Crystals of space group C2/m that contain oxygen compared by lattice parameter c and volume per atom

The table lists lattice parameter c and volume per atom for 10 crystals of space group C2/m that contain oxygen. All values were calculated with SCAN in VASP 6.6.1.

| crystal | c (Å) | volume per atom (Å³) |
|---|---|---|
| Ba2TaBiO6 | 6.1019 | 15.695 |
| Pb2SO5 | 7.0067 | 15.276 |
| Sr2SO5 | 7.1308 | 15.240 |
| TaPb2BiO6 | 6.0999 | 14.855 |
| Sn2SO5 | 6.8406 | 14.430 |
| WMoO6 | 5.2048 | 12.862 |
| ZnSnO3 | 6.7692 | 12.630 |
| TiO | 5.8386 | 10.698 |
| Mg4HfSiO8 | 5.9475 | 10.535 |
| LiCrO2 | 5.0751 | 8.677 |

The volume per atom and the lattice parameter c tend to rise together. Crystals with a larger volume per atom mostly have a larger lattice parameter c. The trend fails for Ba2TaBiO6 and Sr2SO5. By volume per atom, Ba2TaBiO6 is ahead: 15.695 Å³ against 15.240 Å³. By lattice parameter c, the result is smaller for Ba2TaBiO6: 6.1019 Å against 7.1308 Å.

The tendency also breaks for TaPb2BiO6 and ZnSnO3. TaPb2BiO6 leads in volume per atom with 14.855 Å³ to 12.630 Å³. Its lattice parameter c of 6.0999 Å is nonetheless smaller than the 6.7692 Å found for ZnSnO3. The volume per atom spans from 8.677 Å³ for LiCrO2 to 15.695 Å³ for Ba2TaBiO6.